### Crystals of two elements and their calculated transverse speed of sound, elastic constant C33 and volume per atom

All transverse speed of sound, elastic constant C33 and volume per atom values for the 10 crystals of two elements below were calculated in the unnamed plane-wave code at the PBEsol level.

| crystal | structure | transverse speed of sound (km/s) | C33 (GPa) | volume per atom (Å³) |
|---|---|---|---|---|
| Mn2P | I4/mcm | 3.710 | 301.91 | 10.5 |
| WMo8 | I4/mmm | 3.386 | 502.52 | 15.4 |
| Al5Co | I4/mcm | 3.837 | 227.98 | 15.2 |
| ThAl3 | P6_3/mmc | 2.651 | 157.16 | 20.8 |
| Nb3S4 | P6_3/m | 3.275 | 180.35 | 18.8 |
| CuAg | WC type | 2.052 | 225.14 | 14.2 |
| VAu3 | P4/mmm | 1.633 | 211.44 | 16.1 |
| Y2O3 | P-4m2 | 3.118 | 213.88 | 15.3 |
| TaMo2 | P4/mmm | 2.891 | 445.91 | 16.0 |
| GeSn | wurtzite | 2.391 | 116.45 | 28.5 |

The elastic constant C33 and the volume per atom tend to move in opposite directions: where the elastic constant C33 is higher, the volume per atom is mostly smaller. The tendency does not hold for every pair. WMo8 has the higher elastic constant C33 (502.52 GPa against 225.14 GPa for CuAg), yet its volume per atom of 15.4 Å³ is larger than that of CuAg, at 14.2 Å³. Another case of this kind is found in TaMo2 and Al5Co. At 445.91 GPa, the elastic constant C33 of TaMo2 is higher than the 227.98 GPa of Al5Co, but the volume per atom of TaMo2, 16.0 Å³, is larger than the 15.2 Å³ of Al5Co.